Runs with SevenNet-l3i5+D3(BJ) in SevenNet give the mean nearest-neighbour distance and density of 9 crystals of space group P4/mmm that contain fluorine shown below.

\begin{tabular}{lrr}
\hline
crystal & mean nearest-neighbour distance (Å) & density (g/cm³) \\
\hline
K2CdCl2F2 & 2.55 & 2.787 \\
CsRbF2 & 3.07 & 4.801 \\
Cs2ClF & 3.30 & 3.707 \\
CaF2 & 2.39 & 3.134 \\
K2CdI2F2 & 2.67 & 3.796 \\
RbLiMgF4 & 2.13 & 3.017 \\
Na2HF & 2.31 & 2.174 \\
K2CdBr2F2 & 2.60 & 3.386 \\
YInF6 & 2.12 & 3.365 \\
\hline
\end{tabular}

The mean nearest-neighbour distance ranges from 2.12 Å for YInF6 to 3.30 Å for Cs2ClF. A larger mean nearest-neighbour distance mostly goes with a higher density.

Compare K2CdCl2F2 with YInF6: the mean nearest-neighbour distance of K2CdCl2F2 is larger at 2.55 Å (against 2.12 Å), but its density of 2.787 g/cm³ is lower than the 3.365 g/cm³ of YInF6. Down one group, the mean nearest-neighbour distance rises at each step: K2CdCl2F2 2.55 Å, K2CdBr2F2 2.60 Å, K2CdI2F2 2.67 Å.